Crystals of space group Pm-3m: computed maximum atomic spin moment and formation energy

The following table holds the maximum atomic spin moment and formation energy of 12 crystals of space group Pm-3m. All values come from calculations with PBE in VASP 6.6.1.

| crystal | max. spin moment of an atom (μB) | formation energy (eV/atom) |
|---|---|---|
| CoNi3W8 | 1.09 | 0.79 |
| Fe3HgC | 2.21 | 0.20 |
| Fe4C | 3.04 | 0.10 |
| Gd3TiC | 6.98 | 0.09 |
| Fe14CoNi | 2.51 | -0.01 |
| Mn3GaC | 1.42 | -0.16 |
| GaFe3N | 1.82 | -0.18 |
| Fe3Co8Si5 | 2.85 | -0.38 |
| Mn3AlN | 1.00 | -0.39 |
| ScHfCo2 | 0.84 | -0.41 |
| FeNi3O4 | 3.82 | -0.61 |
| Gd3SnC | 6.86 | -0.64 |

CoNi3W8 has the highest formation energy in the table (0.79 eV/atom), and Gd3SnC has the lowest formation energy (-0.64 eV/atom). Comparing the maximum atomic spin moment with the formation energy, we see no consistent pattern.